Effective electron mass, band gap and formation energy were calculated for 7 crystals that contain oxygen with PBEsol in VASP and are collected below.

```
crystal             electron mass (mₑ)  band gap (eV)  formation energy (eV/atom)
LiSbSeO (R3m)                     0.37          1.269                       -0.93
SrSn2PbO6 (P4/mmm)                0.23          1.364                       -1.88
Zn3SnO4 (Imm2)                    0.49          1.542                       -1.24
Rb2NbSbO6 (Fm-3m)                 0.34          1.939                       -2.09
BaCaSO (Cmcm)                     0.66          2.021                       -2.33
LiHf2InO6 (Pmm2)                  0.54          2.158                       -2.68
ZrTi2O6 (C2)                      1.23          3.744                       -3.09
```

Range of formation energy: from -3.09 eV/atom for ZrTi2O6 to -0.93 eV/atom for LiSbSeO. Where the band gap is larger, the formation energy is mostly lower. Exception: Zn3SnO4 has the larger band gap (1.542 eV vs 1.364 eV for SrSn2PbO6), but its formation energy is higher (-1.24 eV/atom vs -1.88 eV/atom).

Calculated with PBEsol, band gaps tend to come out smaller than in measurement. Caveat: some of these crystals exist only on paper, and calculations of this kind do not show which of them can be made.